**Maximum zone-centre phonon frequency without LO shift, lattice parameter a and density of crystals of space group P-4m2 that contain fluorine**

For 7 crystals of space group P-4m2 that contain fluorine we have calculated the maximum zone-centre phonon frequency without LO shift, lattice parameter a and density with PBE, and the runs were done in VASP 6.6.1. The results are tabulated below.

| crystal | max. phonon at Γ, no LO shift (cm⁻¹) | a (Å) | density (g/cm³) |
|---|---|---|---|
| YTaN2F2 | 585 | 3.6704 | 7.4 |
| LuTaN2F2 | 596 | 3.6329 | 9.6 |
| TaInN2F2 | 578 | 3.6303 | 8.4 |
| ScTaN2F2 | 607 | 3.5758 | 7.0 |
| Cu2AsF | 267 | 3.0738 | 5.8 |
| Cu2PF | 396 | 3.0077 | 5.0 |
| Cu2NF | 642 | 2.9406 | 5.5 |

By and large, the density rises with the lattice parameter a. Crystals whose lattice parameter a is larger tend to have a density that is higher. Compare YTaN2F2 and LuTaN2F2. Although YTaN2F2 has the larger lattice parameter a (3.6704 Å, with 3.6329 Å for LuTaN2F2), its density is lower, at 7.4 g/cm³ against 9.6 g/cm³.